## Calculated volume per atom and shear modulus for crystals that contain gallium

The table lists volume per atom and shear modulus for 15 crystals that contain gallium. All values were calculated with MACE-MPA-0 in MACE 0.3.16.

```
crystal         structure  volume per atom (Å³)  shear modulus (GPa)
Mg2Al3GaO8             Cm                  10.3                   61
YSc2Ga2N5            R-3m                  11.3                   82
GaFe2P               P2_1                  11.6                   74
Mn2GaCdNi4           R-3m                  13.1                   40
Al5Ga5As2C6          P3m1                  14.1                   38
Ga2Ru                Fddd                  14.4                   80
Ga3InAsN3            Amm2                  15.3                   37
GaAs            rock salt                  19.0                   35
Ga2Au        antifluorite                  19.9                   14
Al2Ga3AsP4             Cm                  21.3                   43
AlGa6InAs8             Pm                  24.4                   29
Ga3In3As5P             Cm                  26.3                   25
Ga6Sb3As2P           P31m                  26.3                   29
Ga3In4As5P2           R3m                  26.4                   24
Al2GaInSb4           Pmm2                  31.3                   23
```

The shear modulus is highest for YSc2Ga2N5 (82 GPa) and lowest for Ga2Au (14 GPa). Sorting by volume per atom gives a rough picture of the shear modulus. Crystals with a larger volume per atom mostly have a lower shear modulus.

Ga6Sb3As2P and Ga2Au are an example of an exception. Although the volume per atom of Ga6Sb3As2P is larger, at 26.3 Å³ against 19.9 Å³, its shear modulus is higher, at 29 GPa against 14 GPa. The mean shear modulus is 28 GPa for the 5 crystals that contain indium and 50 GPa for all others.